# Volume per atom, density and electronic permittivity of selected crystals of space group R3m

Calculation setup: PBEsol, code unnamed. The table gives volume per atom, density and electronic permittivity for 8 crystals of space group R3m. Note on the mass column: it is determined by the formula and involves no calculation.

| crystal | mean atomic mass (u) | volume per atom (Å³) | density (g/cm³) | electronic relative permittivity |
|---|---|---|---|---|
| CsPbCl3 | 89.3 | 35.46 | 4.2 | 4.1 |
| ZnAlAsSe | 61.6 | 22.58 | 4.5 | 8.5 |
| Al4GaP5 | 33.3 | 20.40 | 2.7 | 8.7 |
| RbBrO3 | 42.7 | 17.76 | 4.0 | 3.0 |
| Be4CdSe2S3 | 40.3 | 17.12 | 3.9 | 6.0 |
| VGa3O7 | 33.8 | 11.93 | 4.7 | 4.2 |
| ZrSi2N4 | 29.1 | 10.37 | 4.7 | 8.0 |
| Al2GaB2N5 | 21.5 | 8.83 | 4.1 | 5.1 |

Crystals with a higher mean atomic mass tend to have a larger volume per atom as well, though not without exceptions. Compare Be4CdSe2S3 with Al4GaP5: mean atomic mass 40.3 u against 33.3 u, so Be4CdSe2S3 has the higher mean atomic mass. Its volume per atom, 17.12 Å³, is still smaller than the 20.40 Å³ of Al4GaP5. The volume per atom of CsPbCl3 is the largest in the set (35.46 Å³), and that of Al2GaB2N5 is the smallest (8.83 Å³).